# Crystals with the half-Heusler structure: lattice parameter a and minimum direct gap

The table below lists the lattice parameter a and minimum direct gap of 12 crystals with the half-Heusler structure. I calculate all values with rSCAN in GPAW.

```
crystal	a (Å)	minimum direct gap (eV)
LiZnN	4.8686	1.07
TiNiSi	5.5381	1.55
LiZnP	5.7038	2.15
VFeSb	5.7519	1.21
HfNiGe	5.8135	1.53
LiZnAs	5.9075	1.19
NbFeSb	5.9190	1.38
TaIrGe	5.9782	1.96
HfPdGe	6.0956	1.76
YNiSb	6.3211	1.34
LiZnSb	6.3456	1.21
LuNiBi	6.3501	0.55
```

LuNiBi has the largest lattice parameter a in the table, 6.3501 Å, and LiZnN the smallest, 4.8686 Å. Here the lattice parameter a and the minimum direct gap seem unrelated, at least in any way the table makes clear. With one element going down a group (LiZnN 4.8686 Å, LiZnP 5.7038 Å, LiZnAs 5.9075 Å, LiZnSb 6.3456 Å), the lattice parameter a rises step by step.